Below are 9 crystals of space group P31m that contain arsenic. For each, the lattice parameter a and formation energy were calculated with PBEsol, using VASP.

```
crystal        a (Å)  formation energy (eV/atom)
Cs3As5O9        8.46                       −1.49
Rb3As5O9        8.34                       −1.47
K3As5O9         8.29                       −1.47
Sr3Zn6Sb5As     7.68                       −0.49
Al3Tl3Sb2AsP3   7.34                       −0.04
Al3Tl3SbAs2P3   7.24                       −0.07
Mg3Si2GeAs6     7.02                       −0.11
Ga3B3As5N       6.12                       −0.09
Al2Ga3SbAs3N3   5.93                       −0.03
```

- At the top of the range lies Al2Ga3SbAs3N3, with a formation energy of −0.03 eV/atom. At the bottom lies Cs3As5O9, with −1.49 eV/atom.
- The formation energy and the lattice parameter a tend to move in opposite directions. Where the formation energy is higher, the lattice parameter a is mostly smaller.
- Al3Tl3Sb2AsP3 is an exception. Its formation energy is higher than that of Mg3Si2GeAs6 (−0.04 eV/atom against −0.11 eV/atom). Yet its lattice parameter a, 7.34 Å, is larger than that of Mg3Si2GeAs6, 7.02 Å.
- Consider the 3 crystals that contain oxygen. Their mean formation energy is −1.48 eV/atom. The remaining crystals average −0.14 eV/atom.